The table below lists the change in volume per atom and density of states near the Fermi level of 10 point defects in crystals that contain titanium, calculated with GFN1-xTB in tblite.

\begin{tabular}{lrrrr}
\hline
crystal & crystal structure & defect & change in volume (\%) & DOS within 0.4 eV of the Fermi level (states/eV per atom) \\
\hline
Ti2SeS & Imm2 & 25\% Te & 5.69 & 3.28 \\
Ti2O & CdI2 type & S-doped, cell of 27 atoms & 3.74 & 2.86 \\
Ti3SeS2 & P-6m2 & Hf-doped, cell of 24 atoms & 3.71 & 2.61 \\
TiS & WC type & Pb-doped, cell of 36 atoms & 3.58 & 2.50 \\
Ti4O5 & I4/m & N-doped, cell of 36 atoms & -0.37 & 1.78 \\
TiO & P-62m & 11.1\% Pb & 5.63 & 1.36 \\
Ti2CuS4 & spinel & Al-doped, cell of 28 atoms & -0.73 & 1.19 \\
TiNbS4 & Cmmm & P-doped, cell of 24 atoms & -0.32 & 0.87 \\
TiMoSe4 & P-6m2 & 6.25\% As & -3.05 & 0.76 \\
TiMoS4 & P-6m2 & V-doped, cell of 24 atoms & -2.71 & 0.67 \\
\hline
\end{tabular}

The density of states near the Fermi level was highest for Ti2SeS with 25% Te (3.28 states/eV per atom) and lowest for V-doped TiMoS4 (0.67 states/eV per atom). There was a general trend in the table for the density of states near the Fermi level to be higher when the change in volume per atom was larger. Comparing TiO with 11.1% Pb with Hf-doped Ti3SeS2 gave an exception. TiO with 11.1% Pb had a larger change in volume per atom, 5.63 % against 3.71 %, and still a density of states near the Fermi level that was lower, 1.36 states/eV per atom against 2.61 states/eV per atom. With almost equal changes in volume per atom (5.69 % and 5.63 %), Ti2SeS with 25% Te and TiO with 11.1% Pb still came out with clearly different densities of states near the Fermi level, 3.28 states/eV per atom and 1.36 states/eV per atom.